## Calculated shear modulus, maximum zone-centre phonon frequency without LO shift and density of crystals that contain aluminium

The table reports shear modulus, maximum zone-centre phonon frequency without LO shift and density for 9 crystals that contain aluminium. These values were not measured but calculated, with PET-OMat-S in UPET 0.3.1.

```
crystal      structure  shear modulus (GPa)  max. phonon at Γ, no LO shift (cm⁻¹)  density (g/cm³)
Al5Ag             P2/m                   20                                 301.0            4.026
Al5BiP4            I-4                   42                                 413.2            3.411
TiAl3Co           P3m1                   53                                 392.8            3.927
Al2PN              R3m                   61                                 632.5            2.701
TiNbAl2Rh4        Pmm2                   67                                 354.4            8.421
TiAlNiRu          P4mm                   88                                 389.6            7.186
ScAl4GaN6           Cm                   98                                 729.8            3.724
Ti3Cr3Al2C4       P3m1                  108                                 660.3            4.811
Ti2AlW2C3         P3m1                  137                                 694.3            9.067
```

The highest maximum zone-centre phonon frequency without LO shift in the table is found for ScAl4GaN6 (729.8 cm⁻¹), and the lowest maximum zone-centre phonon frequency without LO shift for Al5Ag (301.0 cm⁻¹). A broad positive relation between shear modulus and maximum zone-centre phonon frequency without LO shift is seen: the crystals with a higher shear modulus mostly show a higher maximum zone-centre phonon frequency without LO shift. The tendency does not hold for TiNbAl2Rh4 and Al5BiP4. With a shear modulus of 67 GPa, TiNbAl2Rh4 exceeds Al5BiP4 (42 GPa), but its maximum zone-centre phonon frequency without LO shift, 354.4 cm⁻¹, is lower than that of Al5BiP4, 413.2 cm⁻¹.